The table below lists the effective electron mass and formation energy of 10 crystals that contain germanium, as I calculated them with PBE in GPAW. The column with the mean atomic mass is taken from the formula, not from the calculations.

\begin{tabular}{lrrrr}
\hline
crystal & structure & electron mass (mₑ) & formation energy (eV/atom) & mean atomic mass (u) \\
\hline
Zr3GeO8 & Immm & 0.7 & -2.9053 & 39.5 \\
Mg4SiGeO8 & P3m1 & 0.4 & -2.4819 & 23.3 \\
MgGeO3 & R32 & 0.3 & -2.0536 & 29.0 \\
SiGeSn2O8 & Pm & 0.2 & -1.7625 & 38.8 \\
SiGeSn2O8 & P3 & 0.5 & -1.6957 & 38.8 \\
Cs2GeSnI6 & P4/m & 0.1 & -1.0222 & 121.9 \\
SiGeN2O & Cc & 0.4 & -1.0114 & 28.9 \\
Si3Ge2SnN8 & C2 & 0.3 & -0.3209 & 32.9 \\
Ge4Se5S3 & C2 & 1.7 & -0.2839 & 65.1 \\
Ge6Sn3Te3SeS5 & P31m & 0.3 & -0.2200 & 78.6 \\
\hline
\end{tabular}

Of the crystals listed, Ge4Se5S3 has the largest effective electron mass (1.7 mₑ) and Cs2GeSnI6 the smallest effective electron mass (0.1 mₑ). I see no clear relation between the effective electron mass and the mean atomic mass in this table. Averaged over the 5 crystals that contain tin, the effective electron mass is 0.3 mₑ. For the rest it is 0.7 mₑ.